For this numerical experiment the elastic constant C13, minimum optical phonon frequency and shear modulus of 11 crystals of three elements were calculated with r2SCAN, using the unnamed code, and the results are collected in the following table.

```
crystal,C13 (GPa),min. optical phonon at Γ (cm⁻¹),shear modulus (GPa)
AgGaS2 (P3m1),50.7,47.17,21
Nb5WMo4 (P4/mmm),143.4,45.67,79
TiAlN2 (P4/mmm),166.1,285.90,202
GaInP2 (P-4m2),57.1,85.54,43
NbCo6W (P-6m2),166.9,121.33,145
TiCo6Mo (P-6m2),146.2,147.25,140
Ta4SiC3 (P6_3/mmc),212.2,53.65,152
Ru4Si3Ge (R3),118.9,153.12,107
GaAlP2 (P3m1),39.5,96.78,53
Mg3TeS2 (P3m1),31.3,49.02,18
CaWO4 (I4_1/a),48.5,84.83,38
```

As a rule, though not without exceptions, the crystals with a higher elastic constant C13 are also those with a higher shear modulus. Not all crystals follow the trend, as AgGaS2 and GaAlP2 show. The elastic constant C13 is higher for AgGaS2 (50.7 GPa versus 39.5 GPa), but the shear modulus of AgGaS2, 21 GPa, is lower than that of GaAlP2, 53 GPa. If only the 3 crystals that contain gallium are considered, the average shear modulus is 39 GPa, whereas the other crystals give an average of 110 GPa.